This brief covers 7 crystals with the half-Heusler structure that contain arsenic. Their shear modulus and effective hole mass were calculated with PBEsol, run in Quantum ESPRESSO 7.5.

```
crystal  shear modulus (GPa)  hole mass (mₑ)
ScPdAs                    44             0.2
HfRhAs                    61             0.2
ZrRhAs                    63             0.4
TiIrAs                    65             0.4
TiRhAs                    60             0.6
TaRuAs                    71             0.6
ZrCoAs                    89             1.2
```

The shear modulus and the effective hole mass broadly move together: crystals with a higher shear modulus generally have a larger effective hole mass. ZrRhAs and TiRhAs run against this: ZrRhAs has the higher shear modulus (63 GPa against 60 GPa), yet its effective hole mass is smaller, 0.4 mₑ against 0.6 mₑ.